Calculated Fermi velocities of crystals of two elements

This table gives calculated values, not measured ones: the Fermi velocities of 9 crystals of two elements, obtained with r2SCAN+D3(BJ) in VASP. A relaxation with PBE precedes these calculations and supplies the crystal structures. The mean atomic mass column derives from the formula of each crystal, not from the calculations.

```
crystal	mean Fermi velocity (×10⁵ m/s)	mean atomic mass (u)
ZnCu (CsCl type)	13.3	64.5
InCu (R-3m)	12.4	89.2
AlCu (R-3m)	9.6	45.3
InCu (P3m1)	9.2	89.2
SiC (Pmma)	8.2	20.0
InSb (Pmmn)	8.1	118.3
LuH2 (fluorite)	7.6	59.0
CuO (P4_2/mmc)	3.0	39.8
ErAs (rock salt)	0.6	121.1
```

The Fermi velocity does not follow the mean atomic mass in any clear way here. The Fermi velocity ranges from 0.6 ×10⁵ m/s for ErAs to 13.3 ×10⁵ m/s for ZnCu.